The table lists the band gaps of 13 crystals that contain lithium, calculated with revPBE in SIESTA 5.4.2. Prior to these calculations, the structures were relaxed with PBEsol. Unlike the other columns, the mean atomic mass was derived from the formula rather than calculated.

| crystal | structure | mean atomic mass (u) | band gap (eV) |
|---|---|---|---|
| Li2TiO3 | C2/c | 18.29 | 2.529 |
| LiMg14Sn | Amm2 | 29.12 | 0.000 |
| LiY3TeSeS3 | P-6 | 64.05 | 1.608 |
| NaLiTa2O6 | R3 | 48.78 | 4.600 |
| NaLiNb2O6 | R3 | 31.17 | 4.020 |
| K2LiBiI6 | Fm-3m | 105.55 | 1.887 |
| LiMg14Ga | Amm2 | 26.06 | 0.000 |
| LiMoO2 | R-3m | 33.72 | 0.000 |
| Li2TaNbO6 | R-3 | 38.37 | 2.813 |
| Na2LiN3O6 | Imm2 | 15.91 | 2.191 |
| LiMg14Ti | Amm2 | 24.69 | 0.000 |
| NaLiCr2F8 | Immm | 23.83 | 1.499 |
| LiMg14Hf | Amm2 | 32.86 | 0.000 |

The mean band gap was 0.000 eV among the 4 crystals that contain magnesium and 2.350 eV among the others. Within this set of crystals, the band gap showed no clear dependence on the mean atomic mass.